Results for films that contain scandium: surface energy, density of states near the Fermi level and work function

Here we look at 7 films that contain scandium. For each one the table gives surface energy, density of states near the Fermi level and work function, calculated with LDA using Quantum ESPRESSO 7.5.

```
crystal          crystal structure    film  surface energy (J/m²)  DOS within 0.2 eV of the Fermi level (states/eV per atom)  work function (eV)
ScSb(110)                rock salt  10.2 Å                    1.3                                                        0.4                 4.5
La3Sc(0001)               P6_3/mmc   5.7 Å                    0.9                                                        1.7                 3.6
ScRuGe(10-10)                P-62m   5.9 Å                    2.4                                                        0.8                 4.1
Sc2VN3(10-10)                P-3m1   5.2 Å                    2.8                                                        0.5                 3.2
ScCoTeSe(11-20)               P3m1   7.4 Å                    1.1                                                        1.1                 4.6
SrMgScCd(110)                 P4mm   7.8 Å                    0.8                                                        1.2                 3.3
Sc3CoC4(100)                  Immm   6.8 Å                    2.5                                                        0.7                 3.7
```

Compare the columns for density of states near the Fermi level and surface energy. Where the density of states near the Fermi level is higher, the surface energy is mostly lower. Sc3CoC4(100) and ScSb(110) go against this tendency. Sc3CoC4(100) has the higher density of states near the Fermi level of the two (0.7 states/eV per atom and 0.4 states/eV per atom), but its surface energy of 2.5 J/m² is higher than that of ScSb(110), which is 1.3 J/m². The density of states near the Fermi level is highest for La3Sc(0001) (1.7 states/eV per atom) and lowest for ScSb(110) (0.4 states/eV per atom).